The table below lists the outward shift of the neighbours and maximum shift of a host atom of 9 magnesium vacancies in crystals that contain oxygen, all calculated with MACE-MPA-0 in MACE.

```
crystal     crystal structure                                      defect  mean outward shift of neighbours (Å)  max. shift of a host atom (Å)
Na6MgO4                P6_3mc                Mg vacancy, cell of 43 atoms                                   0.2                           0.75
RbMgBO3              P6_3/mmc                Mg vacancy, cell of 35 atoms                                   0.5                           0.57
Mg2Zn2CdO5                R3m  Mg vacancy (site 1 of 2), cell of 29 atoms                                   0.3                           0.31
MgZn2CdO4                  Pm                Mg vacancy, cell of 31 atoms                                   0.4                           0.79
MgCO3                    R-3c                Mg vacancy, cell of 39 atoms                                   0.1                           0.17
Mg4MnO5                  R-3m  Mg vacancy (site 1 of 2), cell of 39 atoms                                   0.2                           0.35
Mg4SnPbO8               F-43m                Mg vacancy, cell of 27 atoms                                   0.2                           0.22
MgRh2O4                spinel                Mg vacancy, cell of 27 atoms                                   0.1                           0.13
MgCdSn2O6                  R3                Mg vacancy, cell of 39 atoms                                   0.1                           0.17
```

As a broad tendency, the crystals with the larger outward shift of the neighbours are also those with the larger maximum shift of a host atom, but the tendency admits exceptions. One departure from the rule is found in the Mg vacancy in Mg2Zn2CdO5, whose outward shift of the neighbours of 0.3 Å is larger than the 0.2 Å of the Mg vacancy in Na6MgO4, while its maximum shift of a host atom of 0.31 Å is smaller than the 0.75 Å of the Mg vacancy in Na6MgO4. The maximum shift of a host atom spans a range from 0.13 Å for the Mg vacancy in MgRh2O4 up to 0.79 Å for the Mg vacancy in MgZn2CdO4.